Formation energy, density and mean nearest-neighbour distance of crystals that contain arsenic

Listed below are 10 crystals that contain arsenic together with their formation energy, density and mean nearest-neighbour distance. The values come from PBEsol calculations performed in VASP 6.6.1.

```
crystal	structure	formation energy (eV/atom)	density (g/cm³)	mean nearest-neighbour distance (Å)
B3AsPN	Cm	-0.093	4.09	1.752
TaAsO4	Pc	-2.183	6.96	1.864
Cu4BiAsP2S4	Pm	-0.174	5.28	2.240
Cu5PdAs2P2	Fmm2	0.037	6.54	2.308
LaNiAsO	P4/nmm	-1.942	7.11	2.344
Al3In3AsP5	P3m1	-0.339	3.90	2.439
CuAsSe2	P-4m2	0.005	5.51	2.459
Sc2ZrAs2SeS	Pmmm	-1.316	4.92	2.630
In4Sb2AsP	P-42m	-0.100	5.49	2.655
SrHg2As2	R-3m	-0.335	7.78	2.742
```

The mean nearest-neighbour distances range from 1.752 Å for B3AsPN to 2.742 Å for SrHg2As2. The densities and mean nearest-neighbour distances listed here do not follow each other in any evident way.